Listed here are 7 crystals that contain lead together with their minimum direct gaps. The values were computed with PBE+D3(BJ) in CP2K 2026.2. The crystal structures had been relaxed beforehand with a different method, PBE. Mean atomic masses follow from the formulas alone and are not part of the computed results.

| crystal | structure | minimum direct gap (eV) | mean atomic mass (u) |
|---|---|---|---|
| Si5PbN8 | I-4 | 2.385 | 32.83 |
| SrSn2PbO6 | Amm2 | 1.947 | 62.82 |
| Cs2PbCl6 | Fm-3m | 1.536 | 76.19 |
| SiGe2Pb3C6 | P31m | 0.921 | 72.25 |
| SiPbC2 | P3m1 | 0.756 | 64.83 |
| CdPb4Se5 | I-4m2 | 0.732 | 133.61 |
| Cd3Pb3Te4Se2 | P3m1 | 0.529 | 135.60 |

A larger minimum direct gap mostly goes together with a lower mean atomic mass in this table. Against the tendency, Cs2PbCl6 shows a larger minimum direct gap than SiPbC2 (1.536 eV against 0.756 eV) together with a higher mean atomic mass (76.19 u against 64.83 u). Of all entries, Si5PbN8 has the largest minimum direct gap (2.385 eV) and Cd3Pb3Te4Se2 the smallest (0.529 eV).